Using SevenNet at the SevenNet-l3i5 level, we obtain the substitution energy, distance to the site's neighbours and change in volume per atom for 10 point defects in crystals that contain carbon. The table below summarizes them.

| crystal | crystal structure | defect | substitution energy (eV) | mean distance to neighbours (Å) | change in volume (%) |
|---|---|---|---|---|---|
| Zr4C3N | R-3m | F-doped, cell of 32 atoms | -0.788 | 2.4637 | 0.62 |
| Zr2CN | P4/mmm | O-doped, cell of 32 atoms | -3.605 | 2.3998 | -0.45 |
| TaNbC | P3m1 | P-doped, cell of 27 atoms | 1.026 | 2.3795 | 2.93 |
| Ti4NbAl2C3 | R3m | P-doped, cell of 40 atoms | 0.766 | 2.3535 | 2.10 |
| HfTa2C3 | P-3m1 | B-doped, cell of 24 atoms | 0.555 | 2.3093 | 0.73 |
| CdCN2 | R-3m | Zn-doped, cell of 32 atoms | -0.165 | 2.2458 | -2.53 |
| Si5GeC6 | P3m1 | P-doped, cell of 48 atoms | 0.979 | 2.2047 | 2.27 |
| SiC | zinc blende | In-doped, cell of 32 atoms | 3.151 | 2.1804 | 3.34 |
| TaSi5C6 | P3m1 | Al-doped, cell of 48 atoms | 0.733 | 2.0032 | 0.74 |
| Si5SnC6 | P3m1 | Al-doped, cell of 48 atoms | -2.615 | 1.9850 | -1.58 |

The change in volume per atom and the substitution energy largely move together: where the change in volume per atom is larger, the substitution energy is usually higher too. Compare O-doped Zr2CN with Zn-doped CdCN2. The change in volume per atom of O-doped Zr2CN is larger (-0.45 % against -2.53 %), while its substitution energy is lower (-3.605 eV against -0.165 eV). For the 3 crystals that contain nitrogen, the substitution energy averages -1.519 eV. The remaining crystals average 0.656 eV. The substitution energy spans a range from -3.605 eV for O-doped Zr2CN to 3.151 eV for In-doped SiC. The defect energies refer to neutral defects, with atoms exchanged against the pure elements.